Density and mean nearest-neighbour distance across crystals that contain silicon

This entry collects density and mean nearest-neighbour distance of 10 crystals that contain silicon. We calculated everything with vdW-DF3-opt1, using Quantum ESPRESSO 7.5. The mean atomic mass doesn't depend on the calculations at all. It follows from the formula. One caveat: calculations of this type can't tell whether all of these crystals can be made, and some are only on paper.

<table>
<tr><th>crystal</th><th>density (g/cm³)</th><th>mean atomic mass (u)</th><th>mean nearest-neighbour distance (Å)</th></tr>
<tr><td>Be2SiSnP4 (I-4)</td><td>3.3</td><td>36.09</td><td>2.22</td></tr>
<tr><td>Mo3SiGe5 (C2)</td><td>8.5</td><td>75.45</td><td>2.61</td></tr>
<tr><td>LiCdAgSiSe4 (I-4)</td><td>4.9</td><td>71.40</td><td>2.41</td></tr>
<tr><td>Ca2SiO4 (I4/mmm)</td><td>3.9</td><td>24.61</td><td>1.94</td></tr>
<tr><td>CoNiPd2Si4 (Pm)</td><td>6.9</td><td>55.35</td><td>2.33</td></tr>
<tr><td>SiS2 (rutile)</td><td>2.9</td><td>30.74</td><td>2.25</td></tr>
<tr><td>NiPd2RuSi4 (Pm)</td><td>7.3</td><td>60.62</td><td>2.38</td></tr>
<tr><td>InCdAgSiSe4 (I-4)</td><td>5.0</td><td>84.88</td><td>2.63</td></tr>
<tr><td>Si3Ge2C (Cmc2_1)</td><td>4.0</td><td>40.25</td><td>2.08</td></tr>
<tr><td>Mo3Si4Ge2 (C2)</td><td>7.2</td><td>60.61</td><td>2.58</td></tr>
</table>

In most cases the crystal with the higher mean atomic mass also has the higher density. Compare InCdAgSiSe4 with NiPd2RuSi4: mean atomic mass is 84.88 u and 60.62 u, density is 5.0 g/cm³ and 7.3 g/cm³. So InCdAgSiSe4 has the higher mean atomic mass but the lower density. InCdAgSiSe4 ends up less dense than NiPd2RuSi4 even with heavier atoms. This is down to volume per atom, which is 28.31 Å³ for InCdAgSiSe4 and 13.73 Å³ for NiPd2RuSi4. The density runs from 2.9 g/cm³ for SiS2 up to 8.5 g/cm³ for Mo3SiGe5. Among the crystals, 3 contain germanium. Their mean density is 6.6 g/cm³, against 4.9 g/cm³ for the remaining ones.